We look at 10 oxygen interstitials. Their gap between filled and empty levels and defect formation energy were calculated with PBE+D3(BJ). The code was Quantum ESPRESSO.

```
crystal     crystal structure                                                                      defect  gap between filled and empty levels (eV)  defect formation energy (eV)
Hg2GeO4                  Fddd                                            O interstitial, cell of 29 atoms                                       0.9                         1.661
CdH2O2                  P-3m1  O interstitial, −1.6% biaxial strain in the (0001) plane, cell of 46 atoms                                       1.5                         1.074
MgCl2                    R-3m    O interstitial, +2% biaxial strain in the (0001) plane, cell of 37 atoms                                       3.7                         0.556
GeS2                 P4_2/nmc                                            O interstitial, cell of 25 atoms                                       1.0                        -0.315
BiSb3Se6                  R3m                                            O interstitial, cell of 31 atoms                                       0.2                        -0.336
GaInS2                    R3m                                            O interstitial, cell of 29 atoms                                       1.2                        -0.543
GaIn3Te4                 P3m1                                            O interstitial, cell of 33 atoms                                       0.3                        -1.004
Be3CS                    P3m1  O interstitial, −1.2% biaxial strain in the (0001) plane, cell of 36 atoms                                       1.9                        -1.434
InSe                    P-6m2                                            O interstitial, cell of 33 atoms                                       0.4                        -1.567
MgZn2Sn3O6                 Pm                                            O interstitial, cell of 25 atoms                                       1.2                        -2.853
```

Is defect formation energy related to gap between filled and empty levels in this table? Not in any clear way. The O interstitial in Hg2GeO4 has the highest defect formation energy, at 1.661 eV. The O interstitial in MgZn2Sn3O6 has the lowest, at -2.853 eV.

All defects here are neutral. The energies refer to exchanging atoms with the pure elements.